### Distance to the site's neighbours and density of states near the Fermi level across a set of point defects in crystals that contain platinum

We have now calculated the distance to the site's neighbours and density of states near the Fermi level for 9 point defects in crystals that contain platinum, using r2SCAN+D3(BJ) in VASP, and the results are collected in the table.

```
crystal      crystal structure                      defect  mean distance to neighbours (Å)  DOS within 0.4 eV of the Fermi level (states/eV per atom)
ZrTiPt2Te8                P2/m                    12.5% Bi                           2.7705                                                       0.45
PtTe2                CdI2 type  Se-doped, cell of 27 atoms                           2.5981                                                       0.34
HfPtTeSe3                   Pm                     8.33% I                           2.8264                                                       0.30
PtSe2                CdI2 type  Au-doped, cell of 27 atoms                           2.6142                                                       0.29
Pt4Te3Se5                 P3m1                    6.67% Bi                           2.7370                                                       0.27
Pt3Te2Se2S2               P3m1  As-doped, cell of 36 atoms                           2.5215                                                       0.23
PtPBr                     P3m1  Ge-doped, cell of 27 atoms                           2.5241                                                       0.17
Zr2Pt3Se7S3               P3m1                    4.76% As                           2.4756                                                       0.15
PtSnSe3S                  P3m1   P-doped, cell of 24 atoms                           2.5868                                                       0.15
```

HfPtTeSe3 with 8.33% I comes out on top for distance to the site's neighbours with 2.8264 Å, while Zr2Pt3Se7S3 with 4.76% As sits at the bottom with 2.4756 Å. As a rough rule here, the higher the density of states near the Fermi level, the larger the distance to the site's neighbours. A case that breaks the pattern is Se-doped PtTe2 next to Pt4Te3Se5 with 6.67% Bi. Its density of states near the Fermi level is higher, 0.34 states/eV per atom compared with 0.27 states/eV per atom, and still its distance to the site's neighbours is smaller, 2.5981 Å compared with 2.7370 Å.